Calculated minimum direct gap, mean nearest-neighbour distance and formation energy of crystals of space group R-3

For this entry we calculated the minimum direct gap, mean nearest-neighbour distance and formation energy of 12 crystals of space group R-3, using r2SCAN as implemented in GPAW 26.7.0. The mean atomic mass column is taken from the formula, not from any of the runs.

| crystal | minimum direct gap (eV) | mean nearest-neighbour distance (Å) | formation energy (eV/atom) | mean atomic mass (u) |
|---|---|---|---|---|
| MgSiO3 | 7.141 | 1.8149 | -2.9097 | 20.1 |
| CaZnC2O6 | 5.670 | 1.4762 | -2.0103 | 22.5 |
| SrSnB2O6 | 5.246 | 1.5602 | -2.6237 | 32.4 |
| CaSnB2O6 | 5.196 | 1.5445 | -2.6297 | 27.6 |
| ZnCdC2O6 | 4.743 | 1.4697 | -1.5487 | 29.8 |
| SnPbB2O6 | 4.672 | 1.5633 | -2.1485 | 44.4 |
| MgTiO3 | 4.052 | 1.9044 | -3.2252 | 24.0 |
| ZnGeO3 | 3.302 | 1.8982 | -1.7588 | 37.2 |
| In6WO12 | 2.771 | 2.0183 | -1.9397 | 56.0 |
| ZnSnO3 | 2.244 | 2.0238 | -1.7257 | 46.4 |
| MnSnO3 | 1.050 | 2.0562 | -1.8635 | 44.3 |
| CoSnO3 | 1.040 | 2.0355 | -1.5163 | 45.1 |

Of all the entries, MnSnO3 has the largest mean nearest-neighbour distance, at 2.0562 Å, and ZnCdC2O6 has the smallest, at 1.4697 Å. There is a rough trend in the table: a larger mean nearest-neighbour distance mostly comes with a smaller minimum direct gap. Take MgSiO3 (mean nearest-neighbour distance 1.8149 Å, minimum direct gap 7.141 eV) and ZnCdC2O6 (mean nearest-neighbour distance 1.4697 Å, minimum direct gap 4.743 eV). The first has the larger mean nearest-neighbour distance, but its minimum direct gap is larger, which goes against the trend.